## Calculated minimum direct gaps of crystals that contain arsenic

We calculate the minimum direct gaps of 13 crystals that contain arsenic with GLLB-SC in GPAW 26.7.0, and the following table reports the results. All structures enter these calculations after a prior relaxation with r2SCAN. We derive the mean atomic mass from the formula alone, not from the calculations.

```
crystal	minimum direct gap (eV)	mean atomic mass (u)
AlGaInAs3 (P3m1)	0.68	72.7
Ga3AlAs4 (I-42m)	1.53	67.0
Ga3AlAs4 (P-43m)	1.47	67.0
Ga3As2P (Cc)	1.61	65.0
Al3InAs4 (Amm2)	2.11	61.9
Ga2AsP (P-4m2)	1.88	61.3
B3Sb2As (Imm2)	1.62	58.5
GaAl3As4 (Cm)	1.84	56.3
Y4AsClO4 (P2/m)	2.54	53.0
CaMg2As2 (P-3m1)	3.09	47.7
Al2AsP (Pmn2_1)	2.92	40.0
B2AsP (P-4m2)	1.82	31.9
MgVAsO6 (Cm)	3.99	27.4
```

MgVAsO6 shows the largest minimum direct gap in the table (3.99 eV), while AlGaInAs3 shows the smallest (0.68 eV). The mean atomic mass and the minimum direct gap largely run against each other: where the mean atomic mass is higher, the minimum direct gap is usually smaller. Compare Al3InAs4 with B2AsP. The mean atomic mass of Al3InAs4 is higher (61.9 u against 31.9 u), while its minimum direct gap is larger (2.11 eV against 1.82 eV).